Calculations with PET-OMat-S+D3(BJ) in UPET provided the density, minimum optical phonon frequency and maximum zone-centre phonon frequency without LO shift of 10 crystals that contain scandium, which are presented in the following table.

\begin{tabular}{lrrr}
\hline
crystal & density (g/cm³) & min. optical phonon at Γ (cm⁻¹) & max. phonon at Γ, no LO shift (cm⁻¹) \\
\hline
Sc2In2BN5 (Cm) & 5.465 & -351 & 1122 \\
ScB5N6 (P-62m) & 2.711 & -338 & 1576 \\
ScB7N8 (Cmm2) & 2.708 & -328 & 1549 \\
YScAlN3 (Imm2) & 4.903 & -216 & 614 \\
Sc5GaN6 (P4/mmm) & 4.758 & -43 & 698 \\
ScSb3Te3Se3 (R3m) & 6.066 & 22 & 255 \\
Sc2BiSbTe6 (Pm) & 6.511 & 45 & 235 \\
Sc2AlN3 (I4/mmm) & 4.233 & 120 & 731 \\
Sc4InN5 (C2/m) & 5.260 & 132 & 598 \\
ScNbSi2 (Pmn2\_1) & 5.029 & 148 & 428 \\
\hline
\end{tabular}

Crystals with a higher maximum zone-centre phonon frequency without LO shift tend to have a lower density, although the trend is not without exceptions. Sc2In2BN5 and YScAlN3 go against this tendency. Sc2In2BN5 has the higher maximum zone-centre phonon frequency without LO shift of the two (1122 cm⁻¹ against 614 cm⁻¹). Yet its density is higher: 5.465 g/cm³ against 4.903 g/cm³. Among the crystals in the table, Sc2BiSbTe6 has the highest density, at 6.511 g/cm³, and ScB7N8 has the lowest density, at 2.708 g/cm³. The 3 crystals that contain boron have a mean density of 3.628 g/cm³, compared with 5.251 g/cm³ for the remaining ones. As is customary, the table reports imaginary phonon frequencies as negative values. A structure with one or more of these is not stable in the form given.